Using MACE and MACE-MPA-0, the density and longitudinal speed of sound were calculated for 13 crystals of three elements, as listed in the table below.

<table>
<tr><th>crystal</th><th>density (g/cm³)</th><th>longitudinal speed of sound (km/s)</th></tr>
<tr><td>CsTe2Se6 (R-3m)</td><td>4.4</td><td>2.31</td></tr>
<tr><td>Pb2SO (R-3m)</td><td>8.6</td><td>3.09</td></tr>
<tr><td>AlGa6Sb7 (Imm2)</td><td>5.2</td><td>4.03</td></tr>
<tr><td>Sn2SeO3 (R-3m)</td><td>5.7</td><td>4.68</td></tr>
<tr><td>ZrPtGe2 (P4/nmm)</td><td>10.1</td><td>4.82</td></tr>
<tr><td>Ti2Co3Ir3 (R-3m)</td><td>13.2</td><td>5.44</td></tr>
<tr><td>MnMo2Si (Heusler)</td><td>8.5</td><td>5.66</td></tr>
<tr><td>Mo10Si3Ge3 (Fmm2)</td><td>9.0</td><td>6.41</td></tr>
<tr><td>FeMoB (P-62m)</td><td>8.8</td><td>6.96</td></tr>
<tr><td>Zr3HfN4 (Cmmm)</td><td>8.7</td><td>7.01</td></tr>
<tr><td>ZrCo6Si6 (P6/mmm)</td><td>6.5</td><td>7.27</td></tr>
<tr><td>Be3CdO4 (I-42m)</td><td>4.7</td><td>7.56</td></tr>
<tr><td>CrMo2N3 (R32)</td><td>8.4</td><td>8.25</td></tr>
</table>

The density and the longitudinal speed of sound vary largely independently of each other across the table. Take Pb2SO and MnMo2Si: their density hardly differs (8.6 g/cm³ versus 8.5 g/cm³), yet their longitudinal speed of sound is 3.09 km/s and 5.66 km/s. The highest density belongs to Ti2Co3Ir3, and the lowest to CsTe2Se6.